Calculations with PET-MAD-S 1.6 in UPET give the elastic constant C44, shear modulus and lattice parameter a of the 13 crystals with the cubic perovskite structure that contain oxygen listed below. The mean atomic mass in the table follows from the formula alone and needs no calculation.

| crystal | mean atomic mass (u) | C44 (GPa) | shear modulus (GPa) | a (Å) |
|---|---|---|---|---|
| MoPbO3 | 70 | 48.08 | 56.70 | 3.9887 |
| PbZrO3 | 69 | 67.07 | 83.93 | 4.1567 |
| BaSnO3 | 61 | 101.92 | 103.78 | 4.1305 |
| PbTiO3 | 61 | 102.38 | 96.76 | 3.9341 |
| BaMoO3 | 56 | 87.46 | 89.77 | 4.0400 |
| BaZrO3 | 55 | 87.12 | 99.07 | 4.2023 |
| SrSnO3 | 51 | 90.76 | 101.96 | 4.0614 |
| GeSnO3 | 48 | 62.28 | 79.00 | 4.0150 |
| SrMoO3 | 46 | 63.11 | 77.20 | 3.9705 |
| CaMoO3 | 37 | 37.26 | 59.97 | 3.9271 |
| SrTiO3 | 37 | 113.65 | 114.76 | 3.9060 |
| NaMoO3 | 33 | 70.44 | 93.51 | 3.8644 |
| CaTiO3 | 27 | 103.54 | 113.47 | 3.8505 |

The elastic constant C44 and the shear modulus tend to rise together: a higher elastic constant C44 usually comes with a higher shear modulus. PbTiO3 and SrSnO3 go against the tendency. With 102.38 GPa against 90.76 GPa, the elastic constant C44 of PbTiO3 is higher, while its shear modulus, 96.76 GPa, is lower than that of SrSnO3, 101.96 GPa. The highest shear modulus belongs to SrTiO3 (114.76 GPa), the lowest shear modulus to MoPbO3 (56.70 GPa). Changing one element down its group gives the series CaMoO3 59.97 GPa, SrMoO3 77.20 GPa, BaMoO3 89.77 GPa, in which the shear modulus rises at each step.